# Table of mean nearest-neighbour distance and formation energy for crystals that contain tin

This table gives the mean nearest-neighbour distance and formation energy of 15 crystals that contain tin. The values come from PBEsol calculations run in VASP 6.6.1. The mean atomic mass is not a result of the calculations. It follows from the formula.

```
crystal       structure  mean atomic mass (u)  mean nearest-neighbour distance (Å)  formation energy (eV/atom)
In2Ag7Au5Sn2      I-42m                 137.9                               2.9214                     −0.0885
SnPbTeSe         P4/nmm                 133.1                               3.0047                     −0.4077
LaSn2              Cmmm                 125.4                               3.2062                     −0.7395
GeSnPb3C3          Pmm2                 106.1                               2.3140                      1.1200
Sn2TeS             C2/m                  99.3                               2.8529                     −0.3392
Co7Au2Sn3          P3m1                  96.9                               2.5139                      0.1145
Cu3Sn              Pmmn                  77.3                               2.5982                     −0.0240
La2SnS2N2         P-6m2                  69.8                               2.4874                     −0.8691
Fe6SiSn            R-3m                  60.2                               2.3600                     −0.1537
Cr4Sn2CN          P-3m1                  58.9                               2.1807                     −0.1437
La2ZnSnO6        P4/mmm                  55.8                               2.1285                     −2.4548
Ti6AlSn           P-3m1                  54.1                               2.8286                     −0.3155
Si2SnC3              Cm                  35.2                               1.7721                      0.7528
LaSnB12          P4/mmm                  27.7                               1.8643                     −0.1725
SnC7              P-43m                  25.3                               1.7044                      1.3003
```

The mean nearest-neighbour distance ranges from 1.7044 Å for SnC7 to 3.2062 Å for LaSn2. The mean atomic mass mostly rises with the mean nearest-neighbour distance. Crystals with a larger mean nearest-neighbour distance usually show a higher mean atomic mass. Ti6AlSn and GeSnPb3C3 form an exception. The mean nearest-neighbour distance of Ti6AlSn is 2.8286 Å, against 2.3140 Å for GeSnPb3C3. The mean atomic mass of Ti6AlSn is 54.1 u, which is lower than the 106.1 u of GeSnPb3C3. Not every crystal listed here is known to be synthesizable. Some exist only as calculated structures.